For 11 crystals that contain hafnium, the minimum direct gaps were calculated with AM05 using ABINIT. The values are given below. Geometries were taken from a previous relaxation with PBEsol. The mean atomic mass in the table is not a result of the calculations but follows directly from the formula.

```
crystal    structure  minimum direct gap (eV)  mean atomic mass (u)
HfTiPb2O6        R3m                     2.77                  73.7
HfO2        P4_2/nmc                     4.76                  70.2
SrHfO3          Imma                     4.08                  62.8
Hf2SiSnO8      I-4m2                     3.55                  52.6
HfGeO4          Cmmm                     1.62                  52.5
ZrHf2TiO8         Pm                     3.03                  52.0
Zr2HfO6       I4/mmm                     3.62                  50.8
HfTiO4      I4_1/amd                     3.59                  48.4
ZrHfSi2O8      I-4m2                     5.18                  37.8
HfSi4C5        I-4m2                     0.54                  35.1
Mg4HfSiO8      F-43m                     4.41                  30.8
```

No clear relation between mean atomic mass and minimum direct gap is seen in this table. Hf2SiSnO8 and HfGeO4 have almost the same mean atomic mass (52.6 u and 52.5 u), but clearly differ in minimum direct gap (3.55 eV and 1.62 eV).